## Table of calculated band gap and effective hole mass for crystals that contain aluminium

For 7 crystals that contain aluminium, the band gap and effective hole mass were calculated with GLLB-SC. The calculations were performed with GPAW 26.7.0, and the results are collected in the table. All calculations were performed on structures previously relaxed with LDA. Mean atomic masses were obtained from the chemical formulas rather than from the calculations.

```
crystal     structure  band gap (eV)  hole mass (mₑ)  mean atomic mass (u)
AlGaIn2As4       Pmm2          1.064           0.131                    78
Al3GaSbAs3         Cm          1.643           0.225                    62
AlGaIn2P4        Pmm2          2.600           0.267                    56
Ga3AlN4          P3m1          4.027           0.542                    37
InAlN2         Pmc2_1          2.701           0.652                    42
ScAl5N6            R3          6.406           0.870                    22
Sc2AlGaO6       P-6m2          5.995           1.250                    28
```

The largest effective hole mass in the table is found for Sc2AlGaO6, at 1.250 mₑ, and the smallest for AlGaIn2As4, at 0.131 mₑ. The effective hole masses and band gaps in the table are broadly correlated: crystals with a larger effective hole mass mostly show a larger band gap. This trend is not followed by InAlN2 and Ga3AlN4. For InAlN2, the effective hole mass is 0.652 mₑ and the band gap is 2.701 eV, while for Ga3AlN4 they are 0.542 mₑ and 4.027 eV. Thus the effective hole mass of InAlN2 is larger, but its band gap is smaller. Among the crystals in the table, 3 contain indium. Their mean effective hole mass is 0.350 mₑ, while that of the others is 0.722 mₑ.